**Calculated band gap and electron affinity of films that contain aluminium**

For 6 films that contain aluminium, the table gives the band gap and electron affinity as calculated with LDA in VASP 6.6.1. Before these calculations, the crystal structures are relaxed with PBE.

```json
[
  {"crystal": "AlIn2As3(11-20)", "crystal structure": "P3m1", "film": "4.3 Å", "band gap (eV)": 1.59, "electron affinity (eV)": 3.92},
  {"crystal": "AlIn5N6(10-10)", "crystal structure": "P31m", "film": "15.8 Å", "band gap (eV)": 0.45, "electron affinity (eV)": 5.23},
  {"crystal": "AlN(0001)", "crystal structure": "P6_3/mmc", "film": "10.4 Å", "band gap (eV)": 3.28, "electron affinity (eV)": 2.37},
  {"crystal": "Al2AsP(11-20)", "crystal structure": "R3m", "film": "6.0 Å", "band gap (eV)": 0.32, "electron affinity (eV)": 5.31},
  {"crystal": "AlAs(110)", "crystal structure": "zinc blende", "film": "6.1 Å", "band gap (eV)": 0.31, "electron affinity (eV)": 5.25},
  {"crystal": "Al2SeS(100)", "crystal structure": "Pmn2_1", "film": "9.4 Å", "band gap (eV)": 0.99, "electron affinity (eV)": 4.37}
]
```

The largest band gap belongs to AlN(0001), with 3.28 eV. At the other end, the band gap of AlAs(110) is smallest, with 0.31 eV. The band gap and the electron affinity run in opposite directions, with a larger band gap generally going with a smaller electron affinity. Compared with AlAs(110), Al2AsP(11-20) has a larger band gap (0.32 eV against 0.31 eV) but a larger electron affinity (5.31 eV against 5.25 eV), contrary to the trend.